### Calculated volume per atom, band gap and density of crystals that contain tellurium

In the table I have put together the volume per atom, band gap and density of 15 crystals that contain tellurium. I calculated every value myself in VASP at the r2SCAN+D3(BJ) level. Calculations of this kind say nothing about whether all of these crystals can be made, and a few of them have only been described on paper.

| crystal | volume per atom (Å³) | band gap (eV) | density (g/cm³) |
|---|---|---|---|
| K3NaTe2O6 (P-3) | 17.727 | 3.9 | 3.8 |
| Pt4TeSe7 (Cm) | 21.349 | 0.0 | 9.5 |
| Mo2TeSe3 (P3m1) | 21.600 | 0.7 | 7.1 |
| Pt4Te3Se4S (Cm) | 22.154 | 0.0 | 9.4 |
| Pt4Te5S3 (P3m1) | 22.209 | 0.0 | 9.4 |
| Nb2Mo2Te3Se5 (Pm) | 23.170 | 0.0 | 6.9 |
| AsTe (rock salt) | 25.136 | 0.0 | 6.7 |
| Sn4Te3Se3S2 (P3m1) | 27.625 | 0.0 | 5.8 |
| Sb2Te3 (Immm) | 30.958 | 0.0 | 6.7 |
| Bi8TeSe3 (P3m1) | 31.786 | 0.0 | 8.9 |
| AuTeI (P2_1/c) | 32.991 | 1.1 | 7.6 |
| Hg4Te3Se (I-42m) | 33.429 | 0.0 | 7.8 |
| BiSbTe3 (Cm) | 33.885 | 0.5 | 7.0 |
| BiTe2 (C2/m) | 35.087 | 0.5 | 7.3 |
| Hg6PbTe7 (R3m) | 36.477 | 0.0 | 7.5 |

Of all the crystals in the table, Hg6PbTe7 has the largest volume per atom (36.477 Å³) and K3NaTe2O6 the smallest (17.727 Å³). The volume per atom and the band gap do not seem to be related in any clear way here. If I only take the 3 crystals that contain bismuth, the mean volume per atom is 33.586 Å³. The other crystals give a mean of 26.235 Å³.